**Volume per atom, elastic constant C12 and elastic constant C33 for a set of crystals of space group P-42m**

Below are calculated values of volume per atom, elastic constant C12 and elastic constant C33 for 8 crystals of space group P-42m. The calculations used PET-OMat-S in UPET.

\begin{tabular}{lrrr}
\hline
crystal & volume per atom (Å³) & C12 (GPa) & C33 (GPa) \\
\hline
YAl2GaN4 & 12.7 & 122.72 & 215.2 \\
Zr4H5 & 11.8 & 122.05 & 152.9 \\
Al2GaInN4 & 12.1 & 120.63 & 237.2 \\
Y2ScGaN4 & 15.7 & 104.53 & 151.3 \\
Al5In3Au4 & 20.7 & 70.90 & 105.0 \\
Cd3Cu3P4 & 19.7 & 57.34 & 97.5 \\
In4As2PN & 24.9 & 48.23 & 87.4 \\
Al4SbAs2P & 24.4 & 46.89 & 98.0 \\
\hline
\end{tabular}

The largest volume per atom here is 24.9 Å³, for In4As2PN. The smallest is 11.8 Å³, for Zr4H5. Sorting by elastic constant C12 roughly sorts by volume per atom in the opposite direction. The match is not exact. YAl2GaN4 and Zr4H5 do not fit the tendency. The elastic constant C12 is 122.72 GPa for YAl2GaN4 and 122.05 GPa for Zr4H5. The volume per atom is 12.7 Å³ for YAl2GaN4 and 11.8 Å³ for Zr4H5, so the volume per atom of YAl2GaN4 is larger. Split the table into the 3 crystals that contain phosphorus and the rest. The mean volume per atom is 23.0 Å³ for the first group and 14.6 Å³ for the second. Calculations of this kind do not show whether all of these crystals can be made. Some exist only on paper.